Comparing effective electron mass, volume per atom, minimum direct gap and formation energy among crystals of space group P3m1

The table summarizes PBEsol results from VASP 6.6.1 for the effective electron mass, volume per atom, minimum direct gap and formation energy of 12 crystals of space group P3m1.

| crystal | electron mass (mₑ) | volume per atom (Å³) | minimum direct gap (eV) | formation energy (eV/atom) |
|---|---|---|---|---|
| Al7BN8 | 0.4 | 9.933 | 4.0 | −1.37 |
| MgCd3Sn4O8 | 0.7 | 16.131 | 0.9 | −1.28 |
| CaZn3S4 | 0.2 | 21.533 | 1.9 | −1.01 |
| Mg3Cd3Se5S | 0.1 | 26.590 | 1.2 | −0.90 |
| MgZn3Se2S2 | 0.1 | 21.618 | 1.5 | −0.88 |
| Y2AlGa3N6 | 0.3 | 10.851 | 1.4 | −0.80 |
| ZnCd5SeS5 | 0.1 | 24.406 | 0.7 | −0.62 |
| MgCd2Te2Se | 0.1 | 31.641 | 0.8 | −0.60 |
| Al4AsP3 | 0.3 | 21.056 | 1.9 | −0.53 |
| ZnSnSe2 | 0.4 | 28.594 | 0.9 | −0.39 |
| NaSbTeSe | 0.1 | 33.538 | 0.3 | −0.32 |
| InSiCN | 0.2 | 12.544 | 1.6 | −0.12 |

Among these crystals, Al7BN8 has the largest minimum direct gap at 4.0 eV, while NaSbTeSe has the smallest at 0.3 eV. In this set the minimum direct gap and the volume per atom pull in opposite directions: where the minimum direct gap is larger, the volume per atom is mostly smaller. CaZn3S4 does not fit this tendency: its minimum direct gap is larger than that of Y2AlGa3N6 (1.9 eV against 1.4 eV), yet its volume per atom is larger (21.533 Å³ against 10.851 Å³). We see a further exception when comparing MgZn3Se2S2 with MgCd3Sn4O8. The minimum direct gap is larger for MgZn3Se2S2 than for MgCd3Sn4O8 (1.5 eV and 0.9 eV), whereas the volume per atom of MgZn3Se2S2, 21.618 Å³, is larger than the 16.131 Å³ of MgCd3Sn4O8. Splitting the table helps here: the 3 crystals that contain aluminium average 2.4 eV in minimum direct gap, the remaining ones 1.1 eV.